For 17 crystals of space group C2/m, we calculated mean nearest-neighbour distance, Young's modulus, bulk modulus and density with PET-OMat-S in UPET. The results are in the table.

| crystal | mean nearest-neighbour distance (Å) | Young's modulus (GPa) | bulk modulus (GPa) | density (g/cm³) |
|---|---|---|---|---|
| RbKLa2S4 | 3.017 | 53.6 | 36.6 | 3.631 |
| ZrTiSn2S8 | 2.512 | 59.6 | 37.7 | 3.751 |
| SrAl2Ga2 | 2.777 | 63.9 | 51.5 | 4.228 |
| Al5Cu4Au | 2.491 | 141.1 | 109.7 | 6.604 |
| NaLiCo2O4 | 1.998 | 203.9 | 136.7 | 4.912 |
| MgAlMo4 | 2.680 | 161.4 | 143.8 | 7.408 |
| Mn2Fe5Co | 2.445 | 209.7 | 146.9 | 8.242 |
| Zr4Fe3Mo5 | 2.709 | 122.8 | 154.8 | 8.378 |
| Zr4V4ReW3 | 2.775 | 135.2 | 162.6 | 10.313 |
| Y2Sc2InN5 | 2.306 | 262.0 | 165.2 | 5.724 |
| TiNb2VO8 | 2.007 | 209.9 | 187.5 | 4.927 |
| NbWSi4 | 2.647 | 348.1 | 189.7 | 7.559 |
| VW3Si8 | 2.591 | 368.9 | 203.3 | 8.479 |
| WMoSi4 | 2.606 | 382.9 | 208.5 | 7.965 |
| VNi4Mo | 2.518 | 242.3 | 210.6 | 8.901 |
| Hf5NbN6 | 2.234 | 328.0 | 260.1 | 12.780 |
| TaNb4N5 | 2.176 | 278.0 | 280.5 | 9.326 |

Where the Young's modulus is higher, the bulk modulus is usually higher too. Not all crystals follow this. NaLiCo2O4 has a higher Young's modulus than Zr4Fe3Mo5, 203.9 GPa against 122.8 GPa. Its bulk modulus, 136.7 GPa, is still lower than the 154.8 GPa of Zr4Fe3Mo5. This also happens for NbWSi4 and VNi4Mo. NbWSi4 has the higher Young's modulus, 348.1 GPa compared with 242.3 GPa. Still, the bulk modulus of NbWSi4 is lower, 189.7 GPa compared with 210.6 GPa. Crystals that contain nitrogen (3 of them) average 235.3 GPa in bulk modulus, the rest 141.4 GPa. The bulk modulus is highest for TaNb4N5, with 280.5 GPa, and lowest for RbKLa2S4, with 36.6 GPa.